For 7 crystals of space group P-6m2 that contain nitrogen, the density and lattice parameter a were calculated with LDA in CP2K 2026.2. The results follow. The column of mean atomic mass derives from composition alone.

\begin{tabular}{lrrr}
\hline
crystal & density (g/cm³) & a (Å) & mean atomic mass (u) \\
\hline
ScAlN2 & 3.7 & 3.4903 & 25.0 \\
ZnSiN2 & 4.5 & 3.1116 & 30.4 \\
Al6PN5 & 2.2 & 3.2618 & 21.9 \\
InN & 7.0 & 3.5982 & 64.4 \\
V2SiS2N2 & 4.7 & 2.9731 & 31.7 \\
ZrTiN2 & 6.7 & 3.0216 & 41.8 \\
AlInSn4N2 & 6.9 & 3.2638 & 80.6 \\
\hline
\end{tabular}

InN shows the largest lattice parameter a of the set, 3.5982 Å, and V2SiS2N2 the smallest, 2.9731 Å. Within this set, the density does not follow the lattice parameter a in any recognizable way. Al6PN5 and AlInSn4N2 have nearly the same lattice parameter a, 3.2618 Å and 3.2638 Å, but clearly different densities, 2.2 g/cm³ and 6.9 g/cm³.